We calculated the density and volume per atom of 8 crystals of space group P4/mmm with SCAN in VASP 6.6.1, and the table collects the results. The mean atomic mass needs no calculation beyond the formula itself.

| crystal | density (g/cm³) | volume per atom (Å³) | mean atomic mass (u) |
|---|---|---|---|
| RhIr | 18.105 | 13.5 | 147.56 |
| Ba2HfTiO6 | 7.316 | 13.6 | 59.70 |
| Sr2HfTiO6 | 6.419 | 12.9 | 49.76 |
| Mg4GeSn | 3.394 | 23.5 | 48.09 |
| TiNbN2 | 6.912 | 10.1 | 42.20 |
| Ca2HfTiO6 | 5.363 | 12.5 | 40.25 |
| ScGaN2 | 5.610 | 10.6 | 35.67 |
| ScTiN2 | 4.830 | 10.4 | 30.21 |

Crystals with a higher mean atomic mass mostly have a larger volume per atom as well. For RhIr and Mg4GeSn, the mean atomic mass is 147.56 u and 48.09 u, and the volume per atom is 13.5 Å³ and 23.5 Å³. Here the crystal with the higher mean atomic mass has the smaller volume per atom, against the tendency. Along Ca2HfTiO6 12.5 Å³, Sr2HfTiO6 12.9 Å³, Ba2HfTiO6 13.6 Å³, where one element is replaced by the next in its group, the volume per atom grows step by step. Of the crystals listed, 3 contain nitrogen. Their mean volume per atom is 10.4 Å³, compared with 15.2 Å³ for the others. Mg4GeSn has the largest volume per atom in the table, 23.5 Å³, and TiNbN2 the smallest, 10.1 Å³.